I ran PBE calculations in VASP on 10 crystals of the CsCl type that contain arsenic, and the table below collects their density and lattice parameter a. The mean atomic mass is not a calculated result. It follows directly from the formula.

```
crystal  mean atomic mass (u)  density (g/cm³)  a (Å)
BiAs                      142             9.34   3.70
IrAs                      134            14.19   3.15
AsI                       101             6.51   3.72
InAs                       95             6.86   3.57
NbAs                       84             8.37   3.21
GaAs                       72             6.26   3.37
ZnAs                       70             6.52   3.29
AsO                        45             6.16   2.90
BAs                        43             5.61   2.94
BeAs                       42             4.95   3.04
```

The lattice parameter a and the mean atomic mass tend to rise together in this table. Compare GaAs with IrAs: GaAs has the larger lattice parameter a (3.37 Å versus 3.15 Å), but a mean atomic mass (72 u) that is lower than that of IrAs (134 u).